Calculated values: maximum atomic spin moment, defect formation energy, density of states near the Fermi level and maximum shift of a host atom of point defects in crystals that contain titanium

This table gives calculated maximum atomic spin moment, defect formation energy, density of states near the Fermi level and maximum shift of a host atom for 6 point defects in crystals that contain titanium. The calculations used PBE and were run in the unnamed code.

\begin{tabular}{lrrrrrr}
\hline
crystal & crystal structure & defect & max. spin moment of an atom (μB) & defect formation energy (eV) & DOS within 0.4 eV of the Fermi level (states/eV per atom) & max. shift of a host atom (Å) \\
\hline
TiNbCo4 & F-43m & H interstitial, cell of 25 atoms & 0.49 & 0.25 & 1.446 & 0.109 \\
TiVZn6 & P4/mmm & V-on-Zn antisite (next to 4 Ti and 8 Zn), cell of 32 atoms & 1.02 & 0.66 & 0.623 & 0.067 \\
TiAl2Co3 & Pmma & Co-on-Al antisite (site 2 of 2), cell of 24 atoms & 1.61 & 1.70 & 0.620 & 0.062 \\
MgTiSnTe4 & – & Sn-on-Mg antisite, sheet, cell of 28 atoms & 0.47 & 0.61 & 0.547 & 0.163 \\
TiMn2B6 & R-3m & H interstitial, cell of 37 atoms & 1.89 & 1.86 & 0.442 & 0.073 \\
TiVO4 & Pc & O interstitial, cell of 37 atoms & 0.85 & 2.13 & 0.313 & 0.868 \\
\hline
\end{tabular}

In most cases, a crystal with a larger maximum shift of a host atom than another has the smaller maximum atomic spin moment of the two. Against this tendency, the maximum atomic spin moment of the H interstitial in TiMn2B6 is larger than that of the V-on-Zn antisite in TiVZn6, 1.89 μB as opposed to 1.02 μB, even though the H interstitial in TiMn2B6 has the larger maximum shift of a host atom of the two (0.073 Å as opposed to 0.067 Å). Values of the maximum shift of a host atom extend from 0.868 Å in the case of the O interstitial in TiVO4 to 0.062 Å in the case of the Co-on-Al antisite in TiAl2Co3. All defects considered are neutral. Their energies are given for atoms exchanged with the pure elements.